The table below lists the volume per atom, band gap and effective hole mass of 13 crystals that contain nitrogen, all calculated with revPBE in GPAW 26.7.0. With revPBE, calculated band gaps tend to fall below the measured values. Volumes calculated with revPBE are usually a little larger than measured, so the densities are a little too low. These results do not tell us which of the crystals can be made. Some of them exist only on paper.

```
crystal    structure  volume per atom (Å³)  band gap (eV)  hole mass (mₑ)
YSc2InN4        P4mm                12.939            0.5           0.395
ScInN2          R-3m                12.381            1.9           0.426
InBN2           P3m1                10.858            0.8           0.339
AlGaInN3        Imm2                10.643            1.1           0.559
B2PN            P3m1                 8.984            0.6           0.327
ZnSiN2           R3m                10.995            0.5           0.485
YAl2GaN4        P3m1                13.009            2.0           0.868
Al2GaInN4       P3m1                12.501            1.1           0.625
ScAlGaN3        I4mm                10.193            0.9           0.333
Si3Ge3N8        R-3m                 9.489            1.7           0.661
ScAl2GaN4       P3m1                12.189            2.9           0.719
ScAlGaN3        Imm2                10.145            1.7           0.465
B6AsP2N3        P31m                 9.307            0.5           0.350
```

As a general trend, a crystal with a larger band gap tends to have a larger effective hole mass too. The trend does not hold for ScAlGaN3 (I4mm) and ZnSiN2. Although the band gap of ScAlGaN3 (I4mm) is larger (0.9 eV against 0.5 eV), its effective hole mass of 0.333 mₑ is smaller than the 0.485 mₑ of ZnSiN2.

The tendency fails too for ScInN2 relative to Al2GaInN4. The band gap of ScInN2 is larger (1.9 eV and 1.1 eV respectively), but its effective hole mass is smaller (0.426 mₑ and 0.625 mₑ respectively). For the effective hole mass, the extremes are YAl2GaN4 (0.868 mₑ) and B2PN (0.327 mₑ), the former being the largest and the latter the smallest. Averaged over the 3 crystals that contain boron, the effective hole mass is 0.339 mₑ. For the remaining crystals it is 0.554 mₑ.